Crystals of space group R-3m: density of states near the Fermi level and Fermi velocity

The following table collects the calculated density of states near the Fermi level and Fermi velocity of 6 crystals of space group R-3m. The calculations were carried out in CP2K 2026.2 at the PBEsol level. The crystal structures had previously been relaxed with LDA. The mean atomic mass is determined by the formula alone and requires no calculation.

```
crystal  mean atomic mass (u)  DOS within 0.2 eV of the Fermi level (states/eV per atom)  mean Fermi velocity (×10⁵ m/s)
PdPt                      151                                                        1.8                             3.7
ZrTiN2                     42                                                        0.4                             7.1
ZnHgS2                     83                                                        0.3                             4.6
CdHgS2                     94                                                        0.3                             4.4
ZrTaC2                     74                                                        0.3                             7.4
Hf2CN                      96                                                        0.2                             9.5
```

The density of states near the Fermi level and the Fermi velocity tend to move in opposite directions across the table. An exception is ZrTiN2 compared with CdHgS2. Although ZrTiN2 has the higher density of states near the Fermi level, 0.4 states/eV per atom against 0.3 states/eV per atom, its Fermi velocity of 7.1 ×10⁵ m/s is higher than the 4.4 ×10⁵ m/s of CdHgS2. With respect to the density of states near the Fermi level, the extremes are PdPt at 1.8 states/eV per atom and Hf2CN at 0.2 states/eV per atom.